The table lists density of states near the Fermi level and Fermi velocity for 13 crystals of space group R3m, all calculated with LDA in Quantum ESPRESSO.

\begin{tabular}{lrr}
\hline
crystal & DOS within 0.2 eV of the Fermi level (states/eV per atom) & mean Fermi velocity (×10⁵ m/s) \\
\hline
Ge3C & 0.2 & 4.40 \\
SiGeSn2 & 0.2 & 4.75 \\
InBSb2 & 0.2 & 4.73 \\
ZrHfCN & 0.2 & 8.60 \\
CrCuSe2 & 0.3 & 2.07 \\
LiAlPBr & 0.3 & 2.49 \\
InBSbAs & 0.4 & 8.89 \\
LiAlPCl & 0.4 & 2.37 \\
InAuSb2 & 0.6 & 6.31 \\
HfNbC & 0.6 & 3.91 \\
ZrNbC & 0.7 & 3.83 \\
TiNbC & 0.7 & 3.36 \\
AgAuSeS & 0.8 & 4.89 \\
\hline
\end{tabular}

The highest Fermi velocity in the table is that of InBSbAs (8.89 ×10⁵ m/s), the lowest that of CrCuSe2 (2.07 ×10⁵ m/s). The density of states near the Fermi level does not follow the Fermi velocity in any obvious way across these crystals.